I ran PBEsol+D3(BJ)+U calculations in VASP 6.6.1 for 7 crystals of four elements. The table gives their density and mean nearest-neighbour distance.

```
crystal	structure	density (g/cm³)	mean nearest-neighbour distance (Å)
ZnCdTeSe	Pmm2	5.994	2.5132
ZnHgTeSe	Pmm2	7.306	2.5186
ZnCdSn2As4	I-4	5.808	2.4838
ZnCu2GeS4	I-42m	4.693	2.2372
ZnCu2GeTe4	I-42m	6.316	2.5245
ZnCu2GeSe4	I-42m	5.889	2.3573
ZnCdSeS	P3m1	5.389	2.3908
```

ZnHgTeSe has the highest density in the table, at 7.306 g/cm³. ZnCu2GeS4 has the lowest, at 4.693 g/cm³. Crystals with a higher density mostly have a larger mean nearest-neighbour distance as well. It is a tendency, not a strict rule. ZnHgTeSe and ZnCu2GeTe4 go against this. ZnHgTeSe has the higher density, 7.306 g/cm³ against 6.316 g/cm³. Yet its mean nearest-neighbour distance is smaller, 2.5186 Å against 2.5245 Å. Averaged over the 3 crystals that contain tellurium, the density is 6.539 g/cm³. For the rest it is 5.445 g/cm³. Only one element changes along ZnCu2GeS4 4.693 g/cm³, ZnCu2GeSe4 5.889 g/cm³, ZnCu2GeTe4 6.316 g/cm³, going down a group. The density rises at each step.